Screening results: density and minimum optical phonon frequency for crystals of two elements

We ran MACE-MPA-0 calculations in MACE for 19 crystals of two elements. The table gives the resulting density and minimum optical phonon frequency for each of them.

| crystal | density (g/cm³) | min. optical phonon at Γ (cm⁻¹) |
|---|---|---|
| NiAs2 (Pa-3) | 7.22 | 94.27 |
| Li3Pd (Cu3Au type) | 3.52 | 183.18 |
| TiCu (Pmma) | 6.42 | 86.19 |
| Fe3Pd5 (Pm) | 10.05 | 61.95 |
| Ta7W (Im-3m) | 16.80 | 89.31 |
| LaSm (R-3m) | 6.78 | 45.43 |
| Co3Se4 (Fd-3m) | 6.69 | 91.60 |
| Na3As (P6_3/mmc) | 2.36 | 62.29 |
| NiF2 (rutile) | 4.72 | 26.13 |
| CdCo (P6/mmm) | 8.08 | -58.53 |
| SiGe (P-6m2) | 3.83 | 92.76 |
| AgMo (Pmma) | 10.19 | -51.31 |
| RhTe (NiAs type) | 9.29 | 56.40 |
| Al3Cu (C2/m) | 3.98 | 77.57 |
| FePd3 (Fm-3m) | 10.37 | 124.13 |
| HfNb (C2/m) | 11.17 | 66.85 |
| Al5Ru (Amm2) | 4.34 | 96.80 |
| RuAs2 (Pnnm) | 8.12 | 117.18 |
| BaS2 (Immm) | 3.50 | 87.60 |

The highest density belongs to Ta7W and the lowest density to Na3As, with 16.80 g/cm³ and 2.36 g/cm³ respectively. We see no clear connection between the density and the minimum optical phonon frequency across these crystals.

Negative values in this table of phonon frequencies are imaginary frequencies, listed with a minus sign by convention. Where they appear, the structure is not stable as given.